This page lists the Poisson's ratio and density of 18 crystals of space group Pmn2_1. I calculated all values with SevenNet-0 in SevenNet.

```
crystal     Poisson's ratio  density (g/cm³)
GaPt2Sb              0.4262            13.12
TaIrO4               0.3811            10.35
NiPtSiGe             0.4105            10.14
CoIrSi2              0.3643             9.72
NiPdB                0.4515             8.64
HfNF                 0.3346             8.45
TaRuO4               0.3706             8.30
Pd2SiGe              0.4096             8.29
TiCo2MoSi2           0.3854             6.85
NaBiSeS              0.3369             5.62
YTi2AgO6             0.3429             5.58
PbSO4                0.3067             5.35
NbNF                 0.3407             5.24
ZnCd2TeSeS           0.3586             5.15
AlCuTe2              0.3537             5.10
YTi2CuO6             0.3215             4.94
Mg2TeSe              0.3397             3.48
Al2SeS               0.2466             2.73
```

Sorting by density puts the crystals roughly, but not exactly, in order of rising Poisson's ratio. HfNF does not fit the trend. Compared with ZnCd2TeSeS, its density is higher (8.45 g/cm³ against 5.15 g/cm³), while its Poisson's ratio is lower (0.3346 against 0.3586). Of all entries, NiPdB has the highest Poisson's ratio, at 0.4515, and Al2SeS has the lowest, at 0.2466. Averaged over the 4 crystals that contain sulfur, the Poisson's ratio is 0.3122, against 0.3737 for the rest.